The table gives change in volume per atom and distance to the site's neighbours of 15 silver-doped crystals. These are calculated values, obtained with r2SCAN in GPAW 26.7.0.

```
crystal,crystal structure,defect,change in volume (%),mean distance to neighbours (Å)
CdAs2,I4_122,"Ag-doped, cell of 24 atoms",-0.5,2.66
Mg2Ge,antifluorite,"Ag-doped, cell of 24 atoms",-0.5,2.78
ZnTe,zinc blende,"Ag-doped, cell of 32 atoms",0.5,2.73
GaIr,CsCl type,"Ag-doped, cell of 32 atoms",0.7,2.65
Al2Pt,antifluorite,"Ag-doped, cell of 24 atoms",0.9,2.64
MgAl2C2,P-3m1,"Ag-doped, cell of 45 atoms",1.0,2.69
LiBr,wurtzite,"Ag-doped, cell of 36 atoms",1.1,2.70
LiAl2Pd,Heusler,"Ag-doped, cell of 32 atoms",1.1,2.68
HfCu2Te3,C2/m,"Ag-doped, cell of 24 atoms",1.5,2.86
Cu,fcc,"Ag-doped, cell of 27 atoms",2.0,2.60
Co,fcc,"Ag-doped, cell of 27 atoms",2.1,2.57
CuAsS,Pnma,"Ag-doped, cell of 24 atoms",2.4,2.51
HfTiB4,P6/mmm,"Ag-doped, cell of 24 atoms",2.8,2.48
Na2LiAlH6,Fm-3m,"Ag-doped, cell of 40 atoms",3.2,1.96
Si3SnO8,Cmmm,"Ag-doped, cell of 24 atoms",7.5,2.03
```

The trend is negative. Crystals whose change in volume per atom is larger usually show a smaller distance to the site's neighbours. Compare Ag-doped HfCu2Te3 and Ag-doped CdAs2. Change in volume per atom: 1.5 % and -0.5 %. Distance to the site's neighbours: 2.86 Å and 2.66 Å. So Ag-doped HfCu2Te3 has the larger change in volume per atom but the larger distance to the site's neighbours. The same kind of exception occurs for Ag-doped LiBr and Ag-doped GaIr. Ag-doped LiBr has the larger change in volume per atom, 1.1 % compared with 0.7 %. Its distance to the site's neighbours, however, is larger, 2.70 Å compared with 2.65 Å.